**A table of Young's modulus and density for crystals of two elements**

We calculated the Young's modulus and density for 9 crystals of two elements and collected the results in the table below. The method was rev-vdW-DF2, and the program was VASP 6.6.1.

```json
[
  {"crystal": "CaCl2 (R-3m)", "Young's modulus (GPa)": 26.79, "density (g/cm³)": 2.25},
  {"crystal": "SiC (zinc blende)", "Young's modulus (GPa)": 436.51, "density (g/cm³)": 3.19},
  {"crystal": "GaP (P6_3/mmc)", "Young's modulus (GPa)": 41.16, "density (g/cm³)": 3.38},
  {"crystal": "BN (rock salt)", "Young's modulus (GPa)": 749.14, "density (g/cm³)": 3.84},
  {"crystal": "AlSb (wurtzite)", "Young's modulus (GPa)": 70.36, "density (g/cm³)": 4.14},
  {"crystal": "InN (zinc blende)", "Young's modulus (GPa)": 133.66, "density (g/cm³)": 6.75},
  {"crystal": "WS2 (R3m)", "Young's modulus (GPa)": 102.46, "density (g/cm³)": 7.66},
  {"crystal": "HfTe2 (CdI2 type)", "Young's modulus (GPa)": 52.75, "density (g/cm³)": 8.06},
  {"crystal": "HgF (I4/mmm)", "Young's modulus (GPa)": 39.45, "density (g/cm³)": 9.71}
]
```

The highest density in the table belonged to HgF, with 9.71 g/cm³, and the lowest to CaCl2, with 2.25 g/cm³. We also compared the Young's modulus with the density, but in this table the two showed no clear relation.